### Table of degree of spin polarisation near the Fermi level, density and lattice parameter a for crystals of the NiAs type

The table contains 7 crystals of the NiAs type together with their degree of spin polarisation near the Fermi level, density and lattice parameter a, which were calculated with LDA in CP2K. The column with the mean atomic mass was added from the formulas and was not an output of the calculations.

| crystal | degree of spin polarisation (%) | mean atomic mass (u) | density (g/cm³) | a (Å) |
|---|---|---|---|---|
| FeTe | 38.23 | 92 | 9.168 | 3.82 |
| CrTe | 38.39 | 90 | 7.132 | 4.02 |
| FeSb | 47.77 | 89 | 8.864 | 3.95 |
| FeSe | 40.23 | 67 | 7.617 | 3.73 |
| FeAs | 36.93 | 65 | 8.201 | 3.57 |
| MnAs | 14.30 | 65 | 7.404 | 3.56 |
| CrAs | 21.55 | 63 | 7.075 | 3.54 |

When the crystals were compared, those with a higher degree of spin polarisation near the Fermi level mostly also had a larger lattice parameter a. This did not hold for FeSb and CrTe. The degree of spin polarisation near the Fermi level of FeSb was higher, 47.77 % against 38.39 %, yet its lattice parameter a was smaller, 3.95 Å against 4.02 Å. Averaged over the 3 crystals that contain arsenic, the degree of spin polarisation near the Fermi level was 24.26 %. For the other crystals it was 41.16 %. FeSb came out with the highest degree of spin polarisation near the Fermi level, 47.77 %, and MnAs with the lowest degree of spin polarisation near the Fermi level, 14.30 %. LDA usually gives volumes slightly smaller than measured ones, and therefore densities that are slightly too high.